# Calculated ionisation energy, minimum direct gap and electron affinity of films that contain carbon

The table lists 7 films that contain carbon with their ionisation energy, minimum direct gap and electron affinity. All values were calculated with r2SCAN+D3(BJ)-ATM in the unnamed plane-wave code.

\begin{tabular}{lrrrrr}
\hline
crystal & crystal structure & film & ionisation energy (eV) & minimum direct gap (eV) & electron affinity (eV) \\
\hline
Si2GeSnC2(11-20) & P3m1 & 5.3 Å & 4.7 & 0.228 & 4.52 \\
Hf2CN4(10-11) & P-3m1 & 8.5 Å & 5.8 & 3.276 & 2.60 \\
KSrCO3F(11-20) & P-6m2 & 10.5 Å & 5.7 & 4.322 & 1.41 \\
HC2N3(110) & Cmc2\_1 & 11.6 Å & 6.8 & 3.708 & 3.46 \\
Na5LiC6(010) & Imm2 & 6.1 Å & 4.8 & 3.936 & 0.94 \\
CsCSN(100) & Pnma & 12.3 Å & 5.8 & 4.911 & 0.90 \\
KCaCO3F(11-20) & P-6m2 & 7.7 Å & 6.0 & 4.589 & 1.40 \\
\hline
\end{tabular}

As a rule, the electron affinity is smaller where the minimum direct gap is larger. The rule does not always hold. Na5LiC6(010) and KSrCO3F(11-20) are a counterexample. With 4.322 eV against 3.936 eV, KSrCO3F(11-20) has the larger minimum direct gap. But its electron affinity is larger: 1.41 eV, against 0.94 eV for Na5LiC6(010). The minimum direct gap ranges from 0.228 eV for Si2GeSnC2(11-20) to 4.911 eV for CsCSN(100).